Listed are 17 crystals of three elements with their elastic constant C33, transverse speed of sound, longitudinal speed of sound and shear modulus, as calculated with r2SCAN in the unnamed plane-wave code.

| crystal | structure | C33 (GPa) | transverse speed of sound (km/s) | longitudinal speed of sound (km/s) | shear modulus (GPa) |
|---|---|---|---|---|---|
| CdHg2S3 | P3m1 | 89.91 | 1.536 | 3.49 | 15.4 |
| Zn2TeSe | P-4m2 | 78.82 | 2.231 | 4.12 | 27.2 |
| ZnGeSb2 | I-42d | 82.60 | 2.399 | 4.14 | 32.0 |
| BaAlGa | P-6m2 | 71.28 | 2.555 | 4.24 | 28.2 |
| Sr3GaN3 | P6_3/m | 133.01 | 2.980 | 5.13 | 41.2 |
| BaNb2O6 | P-31m | 91.50 | 2.677 | 5.34 | 35.5 |
| FeNiPd2 | P4/mmm | 256.65 | 2.784 | 5.39 | 79.4 |
| CaClF | P4/nmm | 57.86 | 3.069 | 5.56 | 28.8 |
| HfNiO3 | R-3 | 250.26 | 2.998 | 5.79 | 75.8 |
| Ta2WN3 | R32 | 797.27 | 3.756 | 6.56 | 217.4 |
| TiNbCo6 | P-6m2 | 476.28 | 3.722 | 6.78 | 124.3 |
| YGaO3 | R32 | 227.03 | 3.455 | 6.88 | 68.1 |
| Al2GeC | P6_3/mmc | 331.74 | 4.129 | 7.23 | 74.9 |
| Zr3RuN4 | I4/mmm | 577.83 | 3.835 | 7.36 | 113.5 |
| ScInN2 | P4/mmm | 315.76 | 4.422 | 7.53 | 126.6 |
| ZrTiC2 | P-3m1 | 464.58 | 5.434 | 8.98 | 172.0 |
| V4SiC3 | P6_3/mmc | 416.58 | 5.359 | 9.18 | 158.6 |

Of the crystals listed, Ta2WN3 has the highest shear modulus (217.4 GPa) and CdHg2S3 the lowest shear modulus (15.4 GPa). In most cases, the elastic constant C33 increases as the shear modulus does. One exception is CaClF compared with CdHg2S3: its shear modulus is higher (28.8 GPa against 15.4 GPa), but its elastic constant C33 is lower (57.86 GPa against 89.91 GPa). The 3 crystals that contain carbon have a mean shear modulus of 135.2 GPa, the others one of 72.4 GPa.